The table lists maximum zone-centre phonon frequency without LO shift, lattice parameter a and density of states near the Fermi level for 13 crystals of the CsCl type, calculated with r2SCAN in VASP.

| crystal | max. phonon at Γ, no LO shift (cm⁻¹) | a (Å) | DOS within 0.2 eV of the Fermi level (states/eV per atom) |
|---|---|---|---|
| AlCu | 264.5 | 2.96 | 0.29 |
| ScCd | 176.3 | 3.53 | 0.85 |
| BaCd | 85.2 | 4.23 | 0.73 |
| NbV | 242.4 | 3.17 | 1.76 |
| AlAg | 191.0 | 3.19 | 0.42 |
| LuHg | 56.3 | 3.62 | 0.57 |
| InAg | 97.6 | 3.46 | 0.37 |
| MgTl | 149.7 | 3.63 | 0.34 |
| AgRu | 221.3 | 3.13 | 1.52 |
| GaAg | 113.8 | 3.27 | 0.35 |
| NiPd | 210.5 | 2.96 | 0.93 |
| VRh | 184.1 | 3.04 | 1.14 |
| MgCu | 242.1 | 3.12 | 0.28 |

NbV has the highest density of states near the Fermi level in the table (1.76 states/eV per atom), and MgCu has the lowest density of states near the Fermi level (0.28 states/eV per atom). No consistent trend links density of states near the Fermi level and lattice parameter a in these data. Down the group, the density of states near the Fermi level shows no steady trend: AlAg 0.42 states/eV per atom, GaAg 0.35 states/eV per atom, InAg 0.37 states/eV per atom.